Crystals that contain vanadium: volume per atom, transverse speed of sound and shear modulus

The table below has 9 crystals that contain vanadium in it. The columns are volume per atom, transverse speed of sound and shear modulus. None of it is measured. It all comes from SevenNet-0 runs in SevenNet.

| crystal | structure | volume per atom (Å³) | transverse speed of sound (km/s) | shear modulus (GPa) |
|---|---|---|---|---|
| Na2NbVO6 | Fm-3m | 11.780 | 4.492 | 81.3 |
| Ti3VO8 | Cm | 12.185 | 3.691 | 49.9 |
| Zr7VN8 | P-3m1 | 12.277 | 3.655 | 90.5 |
| V6CN2 | P312 | 10.624 | 3.492 | 73.2 |
| HfTi2VO8 | Cm | 12.891 | 3.148 | 48.2 |
| TaVBi2O8 | P2/c | 15.472 | 2.152 | 32.2 |
| TiVCo2 | Pmm2 | 12.495 | 2.126 | 32.5 |
| Nb5VPt2 | P-4m2 | 17.139 | 1.888 | 39.1 |
| V2MnGa2Ni3 | Pn-3m | 12.066 | 1.017 | 8.4 |

Now compare the transverse speed of sound with the shear modulus. A higher transverse speed of sound mostly comes with a higher shear modulus. The trend isn't perfect. Compare TaVBi2O8 with Nb5VPt2. Transverse speed of sound: 2.152 km/s and 1.888 km/s. Shear modulus: 32.2 GPa and 39.1 GPa. So TaVBi2O8 has the higher transverse speed of sound, but its shear modulus is lower.